Table of maximum gap near the Fermi level and distance to the site's neighbours for point defects in crystals that contain zinc

This table covers 14 point defects in crystals that contain zinc. For each one it gives the maximum gap near the Fermi level and distance to the site's neighbours. We calculated these with PBEsol, using the unnamed code.

| crystal | crystal structure | defect | max. gap near the Fermi level (eV) | mean distance to neighbours (Å) |
|---|---|---|---|---|
| MgZnO2 | P-4m2 | 10% Ga | 1.758 | 1.8865 |
| Zn5CdTe6 | Cm | As-doped, cell of 24 atoms | 1.000 | 2.4089 |
| Mg2ZnO3 | P-3m1 | 4.17% N | 1.711 | 2.0560 |
| Mg3Zn2O5 | R-3m | Al-doped, cell of 40 atoms | 2.314 | 1.9751 |
| MgZnSe2 | R-3m | Br-doped, cell of 52 atoms | 0.448 | 2.8643 |
| Zn5CdTe3Se3 | P3m1 | Bi-doped, cell of 36 atoms | 0.260 | 2.6391 |
| ZnIn2Se4 | I-4 | Ga-doped, +0.75% biaxial strain in the (001) plane, cell of 35 atoms | 0.860 | 2.4583 |
| Zn3CdSe2S2 | Cm | Cu-doped, +2.4% biaxial strain in the (11-20) plane, cell of 32 atoms | 0.683 | 2.4002 |
| ZnSe | wurtzite | 12.5% As | 1.021 | 2.3958 |
| MgZn2O3 | I-4m2 | Y-doped, −2.4% biaxial strain in the (001) plane, cell of 30 atoms | 1.295 | 2.1235 |
| ZnSnP2 | I-42d | 5% Br | 0.483 | 2.7977 |
| BaZn2O3 | Immm | 10% In | 1.241 | 2.1545 |
| Cu2ZnSnS4 | I-4 | 25% I | 0.475 | 2.8639 |
| ZnGeP2 | I-42d | Se-doped, cell of 32 atoms | 0.627 | 2.5029 |

In the table, the maximum gap near the Fermi level ranges from 0.260 eV for Bi-doped Zn5CdTe3Se3 to 2.314 eV for Al-doped Mg3Zn2O5. So Al-doped Mg3Zn2O5 has the largest maximum gap near the Fermi level and Bi-doped Zn5CdTe3Se3 the smallest maximum gap near the Fermi level. The maximum gap near the Fermi level and the distance to the site's neighbours tend to move in opposite directions. A crystal with a larger maximum gap near the Fermi level usually has a smaller distance to the site's neighbours.

Compare Cu2ZnSnS4 with 25% I with Bi-doped Zn5CdTe3Se3. The maximum gap near the Fermi level is larger for Cu2ZnSnS4 with 25% I (0.475 eV) than for Bi-doped Zn5CdTe3Se3 (0.260 eV). But the distance to the site's neighbours of Cu2ZnSnS4 with 25% I (2.8639 Å) is larger than that of Bi-doped Zn5CdTe3Se3 (2.6391 Å). 5 crystals in the table contain oxygen. Their mean maximum gap near the Fermi level is 1.664 eV. The other crystals have a mean maximum gap near the Fermi level of 0.651 eV.